### Distance to the site's neighbours and density of states near the Fermi level computed for point defects in crystals that contain oxygen

The table below lists the distance to the site's neighbours and density of states near the Fermi level of 10 point defects in crystals that contain oxygen, calculated with SCAN in VASP.

\begin{tabular}{lrrrr}
\hline
crystal & crystal structure & defect & mean distance to neighbours (Å) & DOS within 0.4 eV of the Fermi level (states/eV per atom) \\
\hline
CdO & rock salt & 12.5\% As & 2.54 & 0.278 \\
OsO2 & P4\_2/mnm & Bi-doped, cell of 24 atoms & 2.22 & 0.425 \\
Nb4O5 & P4\_2/nmc & 10\% N & 2.13 & 0.355 \\
NbO & Pm-3m & 16.7\% W & 2.07 & 0.442 \\
LiInO & P4/mmm & 25\% Mg, −1.5\% biaxial strain in the (001) plane & 2.03 & 0.137 \\
Ir3RuO8 & Cmmm & Sb-doped, cell of 24 atoms & 1.99 & 0.410 \\
MoO2 & P4\_2/mnm & Ta-doped, cell of 24 atoms & 1.99 & 0.224 \\
Ag3O4 & P2\_1/c & 16.7\% Au & 1.98 & 0.388 \\
NbCrO4 & I-4m2 & 25\% N & 1.96 & 0.124 \\
CuO & P4\_2/mmc & 25\% N & 1.89 & 0.432 \\
\hline
\end{tabular}

No clear relation between the density of states near the Fermi level and the distance to the site's neighbours is apparent in these data. Among the crystals considered, NbO with 16.7% W has the highest density of states near the Fermi level (0.442 states/eV per atom) and NbCrO4 with 25% N the lowest (0.124 states/eV per atom).